Crystals that contain nitrogen: band gaps

Here are calculated values for 21 crystals that contain nitrogen, covering band gaps, obtained with revTPSS using VASP 6.6.1. Before these calculations, all structures had been relaxed with PBE. The mean atomic mass given in the table is derived from the formula alone.

| crystal | band gap (eV) | mean atomic mass (u) |
|---|---|---|
| GaN (zinc blende) | 1.398 | 41.9 |
| SiGe2Sn3N8 (Pm) | 0.870 | 45.8 |
| SiGe5N8 (I-4) | 1.895 | 35.9 |
| Al2InN3 (P-3m1) | 2.434 | 35.1 |
| Sc5GaN6 (P2/m) | 0.324 | 31.5 |
| YAl2BN4 (P3m1) | 1.833 | 26.2 |
| HfGe5N8 (I-4) | 1.155 | 46.7 |
| ScAlN2 (P4/mmm) | 0.716 | 25.0 |
| Zr3TiN2 (Amm2) | 0.000 | 58.3 |
| YSc4Ga2InN8 (C222) | 1.233 | 39.7 |
| Hf2TiN3 (P2/m) | 0.000 | 74.5 |
| Sc2GaN3 (P-3m1) | 0.803 | 33.6 |
| MgGe2PbN4 (Cm) | 1.242 | 54.1 |
| Ta2CN (P4/nmm) | 0.000 | 97.0 |
| ZrCrN2 (P4/mmm) | 0.000 | 42.8 |
| Zr3TiN2 (Imma) | 0.000 | 58.3 |
| YAlBN3 (P3m1) | 1.410 | 28.1 |
| TiNbN2 (P4/mmm) | 0.000 | 42.2 |
| ScIn2BN4 (Pm) | 0.744 | 42.7 |
| AlGaBN3 (P3m1) | 3.083 | 24.9 |
| TiWN2 (P4/mmm) | 0.000 | 64.9 |

ScAlN2 and AlGaBN3 have nearly the same mean atomic mass (25.0 u and 24.9 u), yet their band gap differs clearly, at 0.716 eV and 3.083 eV. Crystals with a higher mean atomic mass tend to have a smaller band gap, though the trend is not strict. This does not hold for GaN and ScAlN2: the mean atomic mass of GaN is higher (41.9 u compared with 25.0 u), but its band gap is larger, 1.398 eV against 0.716 eV.